### Mean nearest-neighbour distances for crystals that contain tin

Calculations with PBE in GPAW supplied the mean nearest-neighbour distances shown here for 13 crystals that contain tin. The mean atomic mass needs no calculation beyond the formula itself.

\begin{tabular}{lrr}
\hline
crystal & mean atomic mass (u) & mean nearest-neighbour distance (Å) \\
\hline
TiMo2SnS8 (C2/m) & 51.25 & 2.4387 \\
BaTiSnPbO6 (P4\_2/mmc) & 60.71 & 2.1754 \\
TiSnPb2O6 (Pmm2) & 67.70 & 2.0628 \\
Co2NiSn2S2 (C2/m) & 68.30 & 2.3290 \\
Si3Ge5Sn2 (Imm2) & 68.48 & 2.4707 \\
Cu12SiGeSn2 (Fmm2) & 68.79 & 2.5943 \\
Si3Ge8SnPb2 (Cm) & 85.60 & 2.5090 \\
Na2SnI3Br3 (Fmm2) & 87.23 & 2.8013 \\
SiSn3 (P3m1) & 96.05 & 2.6940 \\
GeSnTe2 (Imma) & 111.63 & 3.0656 \\
CuAuSn2 (C2/m) & 124.48 & 2.7273 \\
CuAu2Sn3 (P-3m1) & 135.60 & 2.7546 \\
SnBi2Te4 (I-4m2) & 149.58 & 3.1453 \\
\hline
\end{tabular}

Sorting by mean atomic mass shows a tendency: the higher the mean atomic mass, the larger the mean nearest-neighbour distance, with some departures. For TiSnPb2O6 (mean atomic mass 67.70 u, mean nearest-neighbour distance 2.0628 Å) and TiMo2SnS8 (mean atomic mass 51.25 u, mean nearest-neighbour distance 2.4387 Å), the tendency fails: the higher mean atomic mass belongs to TiSnPb2O6, yet its mean nearest-neighbour distance is smaller. For TiSnPb2O6 and Cu12SiGeSn2, the mean atomic mass hardly differs (67.70 u against 68.79 u), while the mean nearest-neighbour distance does (2.0628 Å against 2.5943 Å).